Calculated values of mean nearest-neighbour distance, formation energy, bulk modulus and shear modulus for crystals of space group Im-3m

The mean nearest-neighbour distance, formation energy, bulk modulus and shear modulus of 10 crystals of space group Im-3m are listed in the table below. All values were calculated with PET-OMAD-S in UPET 0.3.1.

| crystal | mean nearest-neighbour distance (Å) | formation energy (eV/atom) | bulk modulus (GPa) | shear modulus (GPa) |
|---|---|---|---|---|
| Cs4I3Br | 3.849 | −1.71 | 13.04 | 8 |
| Sr3Ca4La | 3.825 | 0.09 | 16.30 | 13 |
| SrCa4La3 | 3.701 | 0.16 | 22.01 | 13 |
| Mg4Tl3Ag | 3.056 | −0.08 | 44.82 | 12 |
| LiLa3Ag4 | 3.190 | −0.24 | 49.95 | 14 |
| MgCd3Ag4 | 2.859 | −0.12 | 84.36 | 19 |
| Sc4CuAg3 | 2.895 | −0.27 | 87.15 | 34 |
| Zn7Pt3 | 2.543 | −0.25 | 91.79 | 10 |
| AlRu4Ge3 | 2.584 | −0.44 | 214.72 | 92 |
| AlGa3Ir4 | 2.608 | −0.53 | 223.33 | 80 |

An inverse relation between bulk modulus and mean nearest-neighbour distance is seen: the crystals with a higher bulk modulus mostly show a smaller mean nearest-neighbour distance. Counter to the trend, AlGa3Ir4 shows a mean nearest-neighbour distance of 2.608 Å, which is larger than the 2.543 Å found for Zn7Pt3, even though AlGa3Ir4 has the higher bulk modulus (223.33 GPa against 91.79 GPa). A mean bulk modulus of 29.42 GPa is obtained for the 3 crystals that contain lanthanum, and one of 108.46 GPa for the rest.